We ran PET-OMat-S calculations in UPET 0.3.1 for 17 crystals that contain zinc and report their density and maximum zone-centre phonon frequency without LO shift in the following table. Keep in mind that the mean atomic mass comes from the formula alone, not from the calculations.

```
crystal               density (g/cm³)  max. phonon at Γ, no LO shift (cm⁻¹)  mean atomic mass (u)
ZnCd2SeS2 (I-4m2)                 4.8                                 280.5                  72.2
ZnNiC2O6 (R-3)                    4.2                                1394.4                  24.4
MgZnO2 (R-3m)                     5.1                                 520.9                  30.4
Zn3Ga2Pt3 (Pmm2)                 12.5                                 221.7                 115.1
ZnHgS2 (P6_3mc)                   5.9                                 312.1                  82.5
NbV2Zn (Ama2)                     7.2                                 261.4                  65.0
Zn5Te4S (R3m)                     5.2                                 287.7                  86.9
MgZn3S4 (P3m1)                    3.5                                 379.7                  43.6
Zn3CdSO3 (Pm)                     5.2                                 506.9                  48.6
Mg2Zn2TeSe3 (R3m)                 4.2                                 322.3                  68.0
MgZn5Se2S4 (P3m1)                 4.0                                 353.2                  53.1
Zn6Se5S (P3m1)                    4.9                                 302.4                  68.3
ZnCu2PbS4 (Pmn2_1)                5.2                                 300.7                  66.0
Zn2Ge (antifluorite)              6.1                                 133.8                  67.8
ZnAl2S4 (spinel)                  3.2                                 419.6                  35.4
Ti4ZnPbC2 (P-6m2)                 6.8                                 620.7                  61.0
ZnCdHgSe3 (P3m1)                  6.1                                 202.8                 102.5
```

The highest maximum zone-centre phonon frequency without LO shift belongs to ZnNiC2O6, at 1394.4 cm⁻¹. The lowest belongs to Zn2Ge, at 133.8 cm⁻¹. In most cases, the crystal with the higher maximum zone-centre phonon frequency without LO shift has the lower mean atomic mass. Compare ZnHgS2 and NbV2Zn: ZnHgS2 has a higher maximum zone-centre phonon frequency without LO shift, 312.1 cm⁻¹ against 261.4 cm⁻¹, and still its mean atomic mass of 82.5 u is higher than the 65.0 u of NbV2Zn. For the 3 entries that contain oxygen, the maximum zone-centre phonon frequency without LO shift averages 807.4 cm⁻¹. The remaining entries average 314.2 cm⁻¹.